**Calculated defect formation energy and maximum shift of a host atom of point defects in crystals that contain nickel**

The table lists the defect formation energy and maximum shift of a host atom of 8 point defects in crystals that contain nickel, calculated with PBE in VASP 6.6.1.

| crystal | crystal structure | defect | defect formation energy (eV) | max. shift of a host atom (Å) |
|---|---|---|---|---|
| NiPtSi | I-4m2 | Ni-on-Si antisite, cell of 24 atoms | 2.35 | 0.0 |
| Al4Ni | R-3m | Al interstitial, cell of 36 atoms | 1.92 | 2.4 |
| Ni2P | P-62m | Ni vacancy (11-fold site), cell of 26 atoms | −0.24 | 0.1 |
| Ti2NiPtSi2 | Pmc2_1 | Ti vacancy (next to 4 Ni, 2 Pt, 5 Si and 4 Ti), cell of 23 atoms | 3.23 | 0.2 |
| BeAl2Ni3 | Cmmm | Be-on-Ni antisite (12-fold site), cell of 24 atoms | 1.14 | 0.1 |
| Ti2Ni | antifluorite | Ni-on-Ti antisite, cell of 24 atoms | −0.69 | 0.2 |
| InNi6As | P4/mmm | Ni vacancy (next to 4 As and 8 Ni), cell of 31 atoms | 0.62 | 0.1 |
| MgNiF4 | Cmmm | F vacancy (next to 1 Mg and 2 Ni), cell of 23 atoms | 4.29 | 0.2 |

No consistent tendency linking the maximum shift of a host atom to the defect formation energy is observed in the table. At the ends of the range of the defect formation energy stand the F vacancy in MgNiF4 (4.29 eV) and the Ni-on-Ti antisite in Ti2Ni (−0.69 eV).